Table of gap between filled and empty levels and distance to the site's neighbours for arsenic-doped crystals

The data set covers 8 arsenic-doped crystals. For each of them the gap between filled and empty levels and distance to the site's neighbours were calculated in the unnamed code with PBE, and the results are listed in the table.

| crystal | crystal structure | defect | gap between filled and empty levels (eV) | mean distance to neighbours (Å) |
|---|---|---|---|---|
| LaGd3O6 | Pm | As-doped, cell of 30 atoms | 0.2 | 3.043 |
| Bi4Te3S3 | – | As-doped, sheet, cell of 20 atoms | 0.0 | 2.844 |
| Cd2SeS | Pm | As-doped, cell of 32 atoms | 0.0 | 2.629 |
| SiGe6 | R-3m | As-doped, cell of 42 atoms | 0.0 | 2.515 |
| SiGe3 | P2/m | As-doped, cell of 32 atoms | 0.0 | 2.504 |
| ScGa2N3 | P6_3mc | As-doped, cell of 48 atoms | 0.8 | 2.399 |
| SiP | – | As-doped, sheet, cell of 36 atoms | 1.8 | 2.388 |
| CaSb2O6 | P-31m | As-doped, cell of 72 atoms | 2.7 | 1.886 |

In general, the gap between filled and empty levels runs against the distance to the site's neighbours: where the distance to the site's neighbours is larger, the gap between filled and empty levels is usually smaller. Set against As-doped SiGe6, As-doped LaGd3O6 breaks the pattern: with 3.043 Å its distance to the site's neighbours is larger than the 2.515 Å of As-doped SiGe6, but with 0.2 eV its gap between filled and empty levels is larger than the 0.0 eV of As-doped SiGe6.